Calculated Fermi velocity and maximum atomic spin moment across crystals of two elements

We compute the Fermi velocity and maximum atomic spin moment of 9 crystals of two elements with PW91, using PySCF, and collect the results in the table. The structures come from a prior relaxation with PBEsol. The formula alone fixes the mean atomic mass, so the calculations do not affect it.

\begin{tabular}{lrrrr}
\hline
crystal & structure & mean atomic mass (u) & mean Fermi velocity (×10⁵ m/s) & max. spin moment of an atom (μB) \\
\hline
LiGd & CsCl type & 82.1 & 3.653 & 8.084 \\
MnS & NiAs type & 43.5 & 3.669 & 2.255 \\
TbAs & rock salt & 116.9 & 4.124 & 6.814 \\
GdSb & rock salt & 139.5 & 7.537 & 7.050 \\
MnTe & NiAs type & 91.3 & 3.914 & 3.909 \\
SmS & rock salt & 91.2 & 2.076 & 5.975 \\
FeNi & P4/mmm & 57.3 & 4.808 & 2.749 \\
GdBi & rock salt & 183.1 & 7.422 & 7.044 \\
MnSe & NiAs type & 67.0 & 4.326 & 4.134 \\
\hline
\end{tabular}

A larger maximum atomic spin moment tends to go with a higher mean atomic mass in this set. One exception involves LiGd and TbAs. The maximum atomic spin moment of LiGd is larger (8.084 μB against 6.814 μB), but its mean atomic mass is lower (82.1 u against 116.9 u).